# Ionisation energy, surface energy and electron affinity across films with (010) faces

Ionisation energy, surface energy and electron affinity, calculated with PBE in VASP, for 11 films with (010) faces. Values are below.

| crystal | crystal structure | film | ionisation energy (eV) | surface energy (J/m²) | electron affinity (eV) |
|---|---|---|---|---|---|
| Ge2SnN4(010) | P2_1/m | 4.8 Å | 5.913 | 1.71 | 5.8 |
| SiGeO4(010) | P2_1/c | 8.7 Å | 8.392 | 0.83 | 5.6 |
| Al6As5P(010) | Cm | 6.0 Å | 5.436 | 0.77 | 5.0 |
| Cu2SnS3(010) | Cc | 17.4 Å | 4.909 | 0.39 | 4.9 |
| ZrTiO4(010) | Pc | 15.0 Å | 7.190 | 1.21 | 4.4 |
| Al2SbP(010) | Cm | 8.3 Å | 5.230 | 0.60 | 4.2 |
| BeCd2Se2S(010) | Imm2 | 12.3 Å | 5.414 | 0.31 | 4.1 |
| Ga3InAs4(010) | Cm | 8.3 Å | 5.130 | 0.42 | 3.9 |
| AlGaInAs3(010) | Cm | 4.2 Å | 5.311 | 0.44 | 3.6 |
| BaSeS(010) | Cc | 9.8 Å | 4.370 | 0.50 | 3.1 |
| Mg3Zn2O5(010) | Immm | 8.6 Å | 5.180 | 0.76 | 2.8 |

Surface energy and ionisation energy tend to rise together here. There are exceptions. Not all pairs follow. For BaSeS(010), surface energy is 0.50 J/m² and ionisation energy is 4.370 eV. For BeCd2Se2S(010), surface energy is 0.31 J/m² and ionisation energy is 5.414 eV. So the higher surface energy comes with the lower ionisation energy here. Mean surface energy for the 3 crystals that contain sulfur: 0.40 J/m². For the rest: 0.84 J/m². For surface energy, Ge2SnN4(010) is at the top with 1.71 J/m² and BeCd2Se2S(010) at the bottom with 0.31 J/m².